**Crystals that contain oxygen: band gap and effective electron mass**

The table below lists 11 crystals that contain oxygen. For each crystal it gives the band gap and effective electron mass. All values were calculated with LDA+U in SIESTA. Before these calculations, the structures were relaxed. The method used for that step was r2SCAN.

```
crystal           structure  band gap (eV)  electron mass (mₑ)
NbVMoO8                  Cm            0.9                1.04
SiO2               P6_3/mmc            6.0                3.32
SnO2               P6_3/mmc            1.2                0.23
Si2GeSnO8               P-1            2.4                0.33
HfSnO4                 Pnc2            2.8                0.43
Ba2TiPbO6            P4/mmm            0.5                0.29
SiGeO4                  I-4            4.9                1.14
Sr2HfTiO6              I4/m            2.9                0.72
HfPbO3     cubic perovskite            2.4                0.27
MgZr2O5                Cmcm            4.2                1.45
TiO2               I4_1/amd            2.3                0.62
```

Which crystal has the largest band gap? The answer is SiO2, with 6.0 eV. The smallest band gap is found for Ba2TiPbO6, with 0.5 eV. There is a tendency in the table. Crystals with a larger effective electron mass generally show a larger band gap. It holds for most crystals, but not necessarily for all.

Not every crystal follows this trend. Compare NbVMoO8 with Si2GeSnO8. NbVMoO8 has the larger effective electron mass of the two, 1.04 mₑ against 0.33 mₑ. Yet its band gap is smaller, 0.9 eV against 2.4 eV. Here is one more case that does not follow the tendency. It concerns Ba2TiPbO6 and SnO2. Ba2TiPbO6 has a larger effective electron mass than SnO2 (0.29 mₑ and 0.23 mₑ). But Ba2TiPbO6 has a smaller band gap (0.5 eV and 1.2 eV). Let us compare averages. The 3 crystals that contain silicon have a mean band gap of 4.4 eV. The rest have a mean band gap of 2.1 eV. A calculation does not prove that a crystal can be made. Some of these crystals exist only on paper.